**Minimum direct gaps of crystals of space group P-4m2 that contain arsenic**

The numbers below are calculated, not measured. They give minimum direct gaps for 12 crystals of space group P-4m2 that contain arsenic, from PBE0 runs in PySCF. I didn't relax the structures with the method used here. They had been relaxed with PBEsol beforehand. The mean atomic mass follows from the formula alone. The calculations don't give it.

| crystal | mean atomic mass (u) | minimum direct gap (eV) |
|---|---|---|
| Al4Bi3As | 101.2 | 1.30 |
| ZnSnAs2 | 83.5 | 1.04 |
| Al2SbAs | 62.7 | 1.97 |
| Al4AsP3 | 34.5 | 2.97 |
| Al4Sb3As | 68.5 | 2.19 |
| Ga2AsP | 61.3 | 2.56 |
| Ga2SbAs | 84.0 | 1.17 |
| GaInAs2 | 83.6 | 1.15 |
| Al3InSb2As2 | 73.6 | 2.26 |
| B2SbAs | 54.6 | 2.19 |
| GaAlAs2 | 61.6 | 2.47 |
| Al3InAs2P2 | 50.9 | 2.74 |

Al4AsP3 has the largest minimum direct gap, at 2.97 eV. ZnSnAs2 has the smallest, at 1.04 eV. Crystals with a larger minimum direct gap mostly have a lower mean atomic mass. It's a tendency, not a rule. The trend breaks for Al4Bi3As and ZnSnAs2. Their minimum direct gaps are 1.30 eV and 1.04 eV, their mean atomic masses 101.2 u and 83.5 u. So Al4Bi3As has the larger minimum direct gap but a higher mean atomic mass.